**Calculated maximum atomic spin moment and degree of spin polarisation near the Fermi level of crystals that contain vanadium**

Using CP2K at the LDA level, we obtained the maximum atomic spin moment and degree of spin polarisation near the Fermi level of 14 crystals that contain vanadium, as listed below. Prior to these calculations, all structures were relaxed with PBE+D3(BJ).

```
crystal,max. spin moment of an atom (μB),degree of spin polarisation (%)
V2Se2S (P-3m1),2.261,93.66
VSn2S6 (P-3m1),1.393,84.25
VSn2Se3S3 (P3m1),1.438,68.58
VSnSe4 (P-3m1),1.548,67.93
LaVTe4 (P2/m),1.822,56.24
V2CO2 (I-4m2),0.382,40.33
VSnSe4 (C2/m),0.903,31.93
VGaSe2O2 (P-6m2),0.431,31.49
VInSe2O2 (P-6m2),0.426,25.36
VBiSe4 (P-6m2),1.150,22.53
VBiSe2O2 (P-6m2),0.301,18.05
VAlSe2S2 (Pm),0.171,15.30
TiVS4 (P-3m1),0.550,6.46
VPSe2S2 (P3m1),0.807,5.70
```

Among the crystals listed, the largest maximum atomic spin moment is found for V2Se2S, at 2.261 μB, while VAlSe2S2 has the smallest, at 0.171 μB. A larger maximum atomic spin moment is, for most entries, accompanied by a higher degree of spin polarisation near the Fermi level. Exceptions do occur. VBiSe4 has a larger maximum atomic spin moment than V2CO2 (1.150 μB against 0.382 μB), yet its degree of spin polarisation near the Fermi level is lower (22.53 % against 40.33 %). A mean maximum atomic spin moment of 0.385 μB is found for the 4 crystals that contain oxygen, and one of 1.204 μB for all others.